Crystals of space group Cm that contain tin compared by formation energy and Debye temperature

These 17 crystals of space group Cm that contain tin are listed with their formation energy and Debye temperature, which we calculated with MACE-MPA-0 in MACE.

```
crystal        formation energy (eV/atom)  elastic Debye temperature (K)
Cu4SiSnTe6                         -0.136                            197
GeSn7                               0.008                            174
Si2GeSnC                            0.298                            311
Ga2Cd3SnO8                         -1.591                            335
Sc2GeSnO7                          -2.621                            441
GaSn11                              0.035                            134
Si6GeSn2C3                          0.344                            384
Si5SnC2                             0.186                            485
Ni3Ag2Sn2                           0.024                            220
Si4Ge4SnPb3                         0.221                            201
Cu2HgSnSeS3                        -0.296                            218
Zr3GeSn2                           -0.461                            256
Ti5GeSnC5                          -0.254                            562
MgZnSn2O6                          -1.915                            324
Si3GeSn2                            0.108                            276
SnPbBiSbCl2O4                      -1.431                            196
Ga2Ni3Sn2                          -0.253                            287
```

There is no clear pattern between Debye temperature and formation energy across these crystals. The Debye temperature barely separates Cu4SiSnTe6 (197 K) from SnPbBiSbCl2O4 (196 K). The formation energy does: -0.136 eV/atom against -1.431 eV/atom.